### Minimum optical phonon frequency, elastic constant C33 and elastic constant C12 of crystals that contain mercury

The table lists the minimum optical phonon frequency, elastic constant C33 and elastic constant C12 of 14 crystals that contain mercury, calculated with LDA in CP2K.

| crystal | min. optical phonon at Γ (cm⁻¹) | C33 (GPa) | C12 (GPa) |
|---|---|---|---|
| NiCu2Hg (P4/mmm) | 106.6 | 225.0 | 164.0 |
| Zn5HgS6 (P3m1) | 27.3 | 159.1 | 61.1 |
| CdHgTeSe (P4/mmm) | 22.3 | 120.1 | 62.5 |
| HgGeTeSe (P4/mmm) | −126.1 | 116.9 | 64.0 |
| CaHgSO (P6_3mc) | 18.3 | 111.7 | 61.9 |
| Hg5Se2S3 (R3m) | 17.4 | 96.3 | 53.8 |
| HgZnTe2 (R3m) | 27.9 | 88.2 | 35.9 |
| Hg4TeSe3 (P3m1) | 16.9 | 86.0 | 47.3 |
| Hg2TeSe (R3m) | 19.6 | 80.8 | 40.7 |
| HgCdTe2 (P3m1) | 22.3 | 77.2 | 38.5 |
| Cs2HgSnTe4 (I-42m) | 26.0 | 48.8 | 14.3 |
| Hg2AsBr (R3m) | 16.9 | 46.1 | 50.0 |
| Zn2HgBiP (P4mm) | 13.4 | 42.4 | 23.0 |
| CsHgSb (P6_3/mmc) | 24.9 | 31.4 | 35.0 |

Compared pair by pair, the crystal whose elastic constant C33 is higher usually has the higher elastic constant C12 too. The tendency does not hold for HgZnTe2 and Hg2AsBr. Although HgZnTe2 has a higher elastic constant C33 (88.2 GPa against 46.1 GPa), its elastic constant C12 of 35.9 GPa is lower than the 50.0 GPa of Hg2AsBr. Zn5HgS6 and HgGeTeSe also go against the tendency. With 159.1 GPa, Zn5HgS6 has a higher elastic constant C33 than HgGeTeSe with 116.9 GPa. Its elastic constant C12 is nevertheless lower: 61.1 GPa against 64.0 GPa. Of all entries, NiCu2Hg has the highest elastic constant C33 (225.0 GPa) and CsHgSb the lowest elastic constant C33 (31.4 GPa).

The table lists imaginary phonon frequencies as negative numbers. Where one appears, the structure is not stable in this form.